The table lists the transverse speed of sound, elastic constant C12, lattice parameter a and longitudinal speed of sound of 10 crystals with the zinc-blende structure, calculated with CHGNet 0.3.0 in the chgnet package.

| crystal | transverse speed of sound (km/s) | C12 (GPa) | a (Å) | longitudinal speed of sound (km/s) |
|---|---|---|---|---|
| BAs | 2.07 | 93.4 | 4.85 | 5.153 |
| ZnS | 1.98 | 48.8 | 5.45 | 4.387 |
| AlP | 1.79 | 89.8 | 5.51 | 6.715 |
| AlAs | 1.27 | 54.8 | 5.73 | 4.234 |
| CdS | 1.10 | 39.9 | 5.94 | 3.263 |
| InP | 1.86 | 35.3 | 5.96 | 3.783 |
| HgS | 1.39 | 52.2 | 6.00 | 3.297 |
| CdSe | 1.60 | 44.0 | 6.21 | 3.584 |
| HgSe | 0.53 | 44.3 | 6.28 | 2.520 |
| CdTe | 0.65 | 26.1 | 6.63 | 2.355 |

In general, the longitudinal speed of sound decreases as the lattice parameter a increases, though not in every case. Compare CdSe and CdS. With 6.21 Å, the lattice parameter a of CdSe is larger than the 5.94 Å of CdS, yet its longitudinal speed of sound, 3.584 km/s, is higher than 3.263 km/s. The series CdS 5.94 Å, CdSe 6.21 Å, CdTe 6.63 Å replaces one element by the one below it in its group, and the lattice parameter a increases every time.